Calculated band gap and volume per atom of crystals that contain nitrogen

I computed the band gap and volume per atom of 13 crystals that contain nitrogen at the PBE+D3 level with GPAW, and the table below summarizes the values.

| crystal | structure | band gap (eV) | volume per atom (Å³) |
|---|---|---|---|
| Ga4As3N | P-43m | 0.000 | 20.063 |
| In4PN3 | P3m1 | 0.000 | 17.886 |
| ZnGeAsN | P3m1 | 0.000 | 16.843 |
| Ga2PN | P-4m2 | 0.000 | 16.048 |
| Ga4AsN3 | P-43m | 0.000 | 14.438 |
| AlIn3N4 | P-43m | 0.485 | 14.231 |
| Ga4PN3 | P3m1 | 0.000 | 13.897 |
| GaInN2 | P-4m2 | 0.261 | 13.733 |
| AlGaIn2N4 | P-42m | 0.764 | 13.306 |
| InAlN2 | P3m1 | 0.927 | 13.028 |
| ZnSiN2 | P3m1 | 0.694 | 10.610 |
| AlN | wurtzite | 4.126 | 10.561 |
| BN | wurtzite | 5.205 | 5.910 |

- The volume per atom and the band gap mostly move in opposite directions in this table: a larger volume per atom usually goes with a smaller band gap.
- The tendency does not hold for AlIn3N4 and Ga4PN3. The volume per atom of AlIn3N4 is larger (14.231 Å³, against 13.897 Å³ for Ga4PN3). Its band gap is larger (0.485 eV, against 0.000 eV).
- For ZnSiN2 and AlN I obtain nearly equal volumes per atom (10.610 Å³ and 10.561 Å³) but distinctly different band gaps, namely 0.694 eV and 4.126 eV.